The table lists the calculated band gaps of 7 crystals of space group P4/mmm, obtained with G0W0@LDA in ABINIT. Before these calculations, the structures were relaxed with r2SCAN. The column for mean atomic mass reflects the formula alone, not the calculations.

```
crystal,mean atomic mass (u),band gap (eV)
RbN3,31.87,6.537
CaMgS2,32.13,3.609
SrMgS2,44.01,2.863
CsPbBr2Cl,107.07,2.765
CsPbI2Br,134.76,2.266
HfSnO4,60.20,2.115
CsSnI2Br,117.06,0.949
```

The band gap ranges from 0.949 eV for CsSnI2Br to 6.537 eV for RbN3. A higher mean atomic mass tends to go with a smaller band gap. The tendency does not hold for CsPbBr2Cl and HfSnO4: the mean atomic mass of CsPbBr2Cl is higher (107.07 u against 60.20 u), while its band gap is larger (2.765 eV against 2.115 eV). The mean band gap is 1.993 eV for the 3 crystals that contain bromine and 3.781 eV for the remainder. Calculations of this kind do not show whether all of these crystals can be made, and some exist only on paper.